## Data for crystals of space group R-3m: density of states near the Fermi level and Fermi velocity

The 16 crystals of space group R-3m below are listed with their density of states near the Fermi level and Fermi velocity, computed by SCAN in VASP. Crystal structures were relaxed beforehand with PBE. Mean atomic masses are derived from the formulas, not from the calculations.

```
crystal,DOS within 0.2 eV of the Fermi level (states/eV per atom),mean Fermi velocity (×10⁵ m/s),mean atomic mass (u)
Hg2TeS,0.545,5.573,140
CuPt,0.521,6.441,129
TaBiS2,0.575,4.649,114
Co2PtRh,1.068,3.572,104
LiAu,0.282,10.445,102
RuMo,0.950,5.622,99
HfTaC2,0.273,7.674,96
Hf2CN,0.217,9.311,96
NbMo,0.835,6.160,94
ZrWN2,0.450,6.102,76
Ga2TeS,0.434,8.338,75
ZrMoC2,0.300,5.264,53
Zr2CN,0.242,8.491,52
TiAl2Rh,0.936,3.139,51
Co2SO,0.330,1.670,41
Ti2CN,0.319,6.187,30
```

Extremes of Fermi velocity: maximum 10.445 ×10⁵ m/s (LiAu), minimum 1.670 ×10⁵ m/s (Co2SO). The table shows a broad inverse relation between Fermi velocity and density of states near the Fermi level: a higher Fermi velocity usually accompanies a lower density of states near the Fermi level.

An exception is RuMo: its Fermi velocity is higher than that of Co2SO (5.622 ×10⁵ m/s against 1.670 ×10⁵ m/s), yet its density of states near the Fermi level is higher (0.950 states/eV per atom against 0.330 states/eV per atom). Down the group, the Fermi velocity increases at each step: Ti2CN 6.187 ×10⁵ m/s, Zr2CN 8.491 ×10⁵ m/s, Hf2CN 9.311 ×10⁵ m/s.